This table covers 7 crystals of space group Fmm2 that contain sulfur. For each, it gives the band gap and lattice parameter c, calculated with HSE06 in the unnamed plane-wave code.

| crystal | band gap (eV) | c (Å) |
|---|---|---|
| CdCu2SnSe2S2 | 0.93 | 11.233 |
| Sn2Se3S | 0.00 | 8.920 |
| CdAg2GeSe2S2 | 1.14 | 12.008 |
| Ge2Se3S | 0.00 | 8.839 |
| ZnCu2SnSe2S2 | 0.91 | 11.240 |
| ZnAg2GeSe2S2 | 1.06 | 12.316 |
| MgAg2GeSe2S2 | 1.43 | 12.004 |

Lattice parameter c and band gap mostly rise together. A larger lattice parameter c usually comes with a larger band gap. An exception is ZnAg2GeSe2S2. Its lattice parameter c of 12.316 Å is larger than the 12.004 Å of MgAg2GeSe2S2. Its band gap of 1.06 eV is smaller than the 1.43 eV of MgAg2GeSe2S2. The 3 crystals that contain silver have a mean band gap of 1.21 eV. The others have a mean of 0.46 eV.